### Table of band gap, minimum optical phonon frequency, volume per atom and maximum zone-centre phonon frequency without LO shift for crystals that contain selenium

All values in the table come from PBEsol calculations in VASP, and they cover the band gap, minimum optical phonon frequency, volume per atom and maximum zone-centre phonon frequency without LO shift of 7 crystals that contain selenium.

| crystal | structure | band gap (eV) | min. optical phonon at Γ (cm⁻¹) | volume per atom (Å³) | max. phonon at Γ, no LO shift (cm⁻¹) |
|---|---|---|---|---|---|
| MgSeO4 | Cmcm | 3.0 | 114.27 | 12.18 | 933.35 |
| Ga2Se2S | Imm2 | 1.3 | 79.28 | 23.46 | 374.39 |
| Mg4Te3Se | P-4m2 | 2.1 | 42.46 | 31.43 | 290.95 |
| Mg2Cd4Te5Se | Pmm2 | 1.0 | 29.03 | 32.88 | 281.84 |
| KNbSe3 | R3m | 0.0 | 22.21 | 26.52 | 257.48 |
| Al3InSe4 | Pm-3m | 0.0 | 56.56 | 21.10 | 184.77 |
| Hg2TeSe | P3m1 | 0.0 | 18.55 | 31.82 | 161.00 |

Taking the 3 crystals that contain magnesium, the mean band gap is 2.0 eV, against 0.3 eV for the rest. Broadly speaking, a crystal with a larger band gap also has a higher maximum zone-centre phonon frequency without LO shift, but the pattern is not strict. Mg4Te3Se doesn't follow this. Its band gap is larger than that of Ga2Se2S (2.1 eV against 1.3 eV), yet its maximum zone-centre phonon frequency without LO shift, 290.95 cm⁻¹, is lower than the 374.39 cm⁻¹ of Ga2Se2S.